## Gap between filled and empty levels, maximum shift of a host atom and defect formation energy for a set of point defects in crystals that contain oxygen

Each row holds one of 12 point defects in crystals that contain oxygen, together with its gap between filled and empty levels, maximum shift of a host atom and defect formation energy. The values come from PBEsol calculations run in VASP.

```json
[
  {"crystal": "Sr3VMnO8", "crystal structure": "R3m", "defect": "O vacancy (site 3 of 4), cell of 25 atoms", "gap between filled and empty levels (eV)": 0.000, "max. shift of a host atom (Å)": 0.892, "defect formation energy (eV)": 4.6},
  {"crystal": "SiGe2SnO8", "crystal structure": "P2", "defect": "Si-on-Ge antisite (site 1 of 2), cell of 24 atoms", "gap between filled and empty levels (eV)": 2.214, "max. shift of a host atom (Å)": 0.091, "defect formation energy (eV)": -2.8},
  {"crystal": "Ba2ZrHfO6", "crystal structure": "Fm-3m", "defect": "Zr-on-Hf antisite, cell of 40 atoms", "gap between filled and empty levels (eV)": 3.235, "max. shift of a host atom (Å)": 0.012, "defect formation energy (eV)": 0.5},
  {"crystal": "ZrTiO4", "crystal structure": "I-4m2", "defect": "Zr-on-Ti antisite, −1% biaxial strain in the (001) plane, cell of 30 atoms", "gap between filled and empty levels (eV)": 2.600, "max. shift of a host atom (Å)": 0.130, "defect formation energy (eV)": -0.9},
  {"crystal": "In2CdO4", "crystal structure": "Imma", "defect": "In vacancy (6-fold site), cell of 27 atoms", "gap between filled and empty levels (eV)": 0.000, "max. shift of a host atom (Å)": 0.242, "defect formation energy (eV)": 8.3},
  {"crystal": "ScGa2InO6", "crystal structure": "R3", "defect": "Sc interstitial, cell of 41 atoms", "gap between filled and empty levels (eV)": 0.000, "max. shift of a host atom (Å)": 0.544, "defect formation energy (eV)": 1.6},
  {"crystal": "In2Ge2O7", "crystal structure": "Fd-3m", "defect": "O vacancy (4-fold site), cell of 43 atoms", "gap between filled and empty levels (eV)": 1.376, "max. shift of a host atom (Å)": 0.077, "defect formation energy (eV)": 4.1},
  {"crystal": "CaCO3", "crystal structure": "R-3c", "defect": "O vacancy, cell of 39 atoms", "gap between filled and empty levels (eV)": 3.216, "max. shift of a host atom (Å)": 0.289, "defect formation energy (eV)": 5.0},
  {"crystal": "CdBiClO2", "crystal structure": "–", "defect": "Bi vacancy, sheet, cell of 19 atoms", "gap between filled and empty levels (eV)": 0.041, "max. shift of a host atom (Å)": 2.203, "defect formation energy (eV)": 6.5},
  {"crystal": "Zr2HfTiO8", "crystal structure": "I-4", "defect": "O vacancy (4-fold site), cell of 23 atoms", "gap between filled and empty levels (eV)": 0.533, "max. shift of a host atom (Å)": 0.232, "defect formation energy (eV)": 5.7},
  {"crystal": "Zn2GeSnO6", "crystal structure": "R3", "defect": "Ge vacancy, cell of 39 atoms", "gap between filled and empty levels (eV)": 0.000, "max. shift of a host atom (Å)": 0.385, "defect formation energy (eV)": 10.7},
  {"crystal": "Sc2BiClO4", "crystal structure": "P4/mmm", "defect": "Li interstitial, cell of 33 atoms", "gap between filled and empty levels (eV)": 0.000, "max. shift of a host atom (Å)": 0.494, "defect formation energy (eV)": 0.0}
]
```

A mean gap between filled and empty levels of 2.123 eV is found for the 3 crystals that contain zirconium, and one of 0.761 eV for all others. On the whole, maximum shift of a host atom and gap between filled and empty levels move in opposite directions: where the maximum shift of a host atom is larger, the gap between filled and empty levels tends to be smaller. For the O vacancy in CaCO3 and the O vacancy in In2Ge2O7 the tendency is reversed: maximum shift of a host atom 0.289 Å against 0.077 Å, gap between filled and empty levels 3.216 eV against 1.376 eV, so the O vacancy in CaCO3 has the larger maximum shift of a host atom but the larger gap between filled and empty levels. Each defect is neutral, with its energy given for atoms exchanged with the pure elements.